### Calculated values of defect formation energy, maximum shift of a host atom, gap between filled and empty levels and outward shift of the neighbours for point defects in crystals that contain aluminium

I computed the defect formation energy, maximum shift of a host atom, gap between filled and empty levels and outward shift of the neighbours of 6 point defects in crystals that contain aluminium at the r2SCAN level with VASP, and the table below summarizes the values.

```
crystal,crystal structure,defect,defect formation energy (eV),max. shift of a host atom (Å),gap between filled and empty levels (eV),mean outward shift of neighbours (Å)
Al2GaSbAs2,P3m1,"Ga-on-Al antisite (next to 1 As and 3 Sb), cell of 24 atoms",0.10,0.0,0.325,-0.006
AlGa2InAs4,Pm,"In-on-Ga antisite (site 1 of 2), cell of 32 atoms",0.19,0.1,0.721,0.133
AlIn2AsP2,Imm2,"Al vacancy, cell of 29 atoms",5.10,0.2,0.000,-0.156
AlIn5N6,P3m1,"In vacancy (site 2 of 5), cell of 35 atoms",6.47,0.2,0.216,0.200
AlGaPN,P3m1,"P-on-N antisite, cell of 36 atoms",-0.01,0.3,0.000,0.279
SrAlGeH,P3m1,"Al vacancy, cell of 35 atoms",3.18,1.0,0.000,1.013
```

In general, the gap between filled and empty levels is smaller where the maximum shift of a host atom is larger, though not in every case. The tendency does not hold for the In-on-Ga antisite in AlGa2InAs4 and the Ga-on-Al antisite in Al2GaSbAs2. The maximum shift of a host atom of the In-on-Ga antisite in AlGa2InAs4 is larger (0.1 Å, against 0.0 Å for the Ga-on-Al antisite in Al2GaSbAs2). Its gap between filled and empty levels is larger (0.721 eV, against 0.325 eV). I find a mean gap between filled and empty levels of 0.349 eV for the 3 crystals that contain gallium, and 0.072 eV for the rest.